Listed: mean nearest-neighbour distance, formation energy and density of states near the Fermi level of 10 crystals that contain antimony, computed with PBEsol in the unnamed code.

```
crystal      structure  mean nearest-neighbour distance (Å)  formation energy (eV/atom)  DOS within 0.2 eV of the Fermi level (states/eV per atom)
GaB2Sb3           P3m1                               2.3230                       0.350                                                        0.1
AgAu2Sb2        I4/mmm                               2.8763                       0.184                                                        0.5
BiSbSe4           Cmmm                               2.7358                       0.039                                                        0.7
Mn3Cu2PtSb3       P3m1                               2.5947                       0.019                                                        0.4
Al3Ag3AuSb        Pmm2                               2.6903                      -0.038                                                        0.3
V3Sb2             R-3m                               2.6359                      -0.182                                                        0.9
InNiPdSb        Pmn2_1                               2.5824                      -0.328                                                        0.3
GaPd2Sb         Pmn2_1                               2.5682                      -0.537                                                        0.3
Sb4PIO4           C2/m                               2.2972                      -0.841                                                        0.0
Sc2Sb           P4/nmm                               2.9237                      -0.843                                                        0.9
```

A tendency is seen: as the mean nearest-neighbour distance rises, the density of states near the Fermi level mostly rises with it. Against this trend, the density of states near the Fermi level of AgAu2Sb2 (0.5 states/eV per atom) is lower than that of V3Sb2 (0.9 states/eV per atom), even though the mean nearest-neighbour distance of AgAu2Sb2 (2.8763 Å) is larger than that of V3Sb2 (2.6359 Å).